## Films that contain tellurium: computed work function, surface energy and band gap

PBE calculations with VASP were performed for 12 films that contain tellurium, and the resulting work function, surface energy and band gap are given in the table.

\begin{tabular}{lrrrrr}
\hline
crystal & crystal structure & film & work function (eV) & surface energy (J/m²) & band gap (eV) \\
\hline
IrTe2(10-10) & CdI2 type & 3.4 Å & 5.1 & 0.67 & 0.000 \\
PtTe2(10-10) & CdI2 type & 7.0 Å & 4.9 & 0.38 & 0.000 \\
CoTe2(010) & Pnnm & 6.3 Å & 4.8 & 0.43 & 0.000 \\
RuTeSe(100) & Pmn2\_1 & 5.9 Å & 4.8 & 1.10 & 0.000 \\
InCuTe2(010) & C2/m & 8.3 Å & 4.7 & 0.27 & 0.000 \\
NiTe2(11-20) & CdI2 type & 7.7 Å & 4.6 & 0.53 & 0.000 \\
Li2GaPTe(110) & P4/mmm & 7.7 Å & 4.5 & 0.33 & 0.000 \\
BiSbTe3(100) & Immm & 6.8 Å & 4.5 & 0.18 & 0.000 \\
CrTe(10-10) & NiAs type & 14.3 Å & 4.5 & 0.42 & 0.000 \\
InTe(110) & rock salt & 11.1 Å & 4.4 & 0.30 & 0.000 \\
HfWTe8(110) & P422 & 18.7 Å & 4.0 & 0.15 & 0.000 \\
TaTe4(110) & P4/mcc & 18.8 Å & 3.9 & 0.18 & 0.000 \\
\hline
\end{tabular}

Crystals with a larger work function tend to show a higher surface energy as well. One counterexample is found in PtTe2(10-10), whose work function is larger than that of NiTe2(11-20) (4.9 eV against 4.6 eV) while its surface energy is lower (0.38 J/m² against 0.53 J/m²). Another deviation is observed for InCuTe2(010) relative to CrTe(10-10). The work function of InCuTe2(010) is larger, at 4.7 eV compared with 4.5 eV, whereas its surface energy is lower, at 0.27 J/m² compared with 0.42 J/m². Among the crystals listed, RuTeSe(100) exhibits the highest surface energy, at 1.10 J/m², while HfWTe8(110) exhibits the lowest, at 0.15 J/m².